For 9 point defects in crystals that contain indium I calculated the maximum atomic spin moment, change in volume per atom and distance to the site's neighbours with PBE, using VASP 6.6.1, and the following table sets out the results.

| crystal | crystal structure | defect | max. spin moment of an atom (μB) | change in volume (%) | mean distance to neighbours (Å) |
|---|---|---|---|---|---|
| GaInO3 | Cm | Hg-doped, cell of 30 atoms | 0.1 | 2.5 | 2.220 |
| InBN2 | P-4m2 | Pb-doped, cell of 32 atoms | 0.1 | 1.6 | 2.259 |
| MgGaInO4 | R3m | Li-doped, cell of 28 atoms | 0.2 | 0.0 | 2.039 |
| AlInCu2O4 | C2/m | 12.5% Pd | 0.4 | 0.5 | 2.028 |
| Al2GaInO6 | R3 | 8.33% N | 0.5 | 1.1 | 1.996 |
| InNi2SbO6 | R3 | 25% Zn | 1.6 | 0.9 | 2.153 |
| GaInN2 | P3m1 | Fe-doped, cell of 36 atoms | 3.7 | 0.1 | 2.025 |
| Ga3InN4 | P-43m | Eu-doped, cell of 32 atoms | 6.1 | 1.5 | 2.244 |
| InN | wurtzite | 25% Eu | 6.1 | 5.3 | 2.292 |

The distance to the site's neighbours ranges from 1.996 Å for Al2GaInO6 with 8.33% N up to 2.292 Å for InN with 25% Eu. Where the distance to the site's neighbours is larger, the change in volume per atom is mostly larger as well.

I would point to Li-doped MgGaInO4 and Al2GaInO6 with 8.33% N as a case that goes against this. Although Li-doped MgGaInO4 has the larger distance to the site's neighbours (2.039 Å, compared with 1.996 Å), its change in volume per atom (0.0 %) is smaller than that of Al2GaInO6 with 8.33% N (1.1 %). Of the crystals in the table, 5 contain oxygen. Their mean distance to the site's neighbours is 2.087 Å, against 2.205 Å for the remaining ones.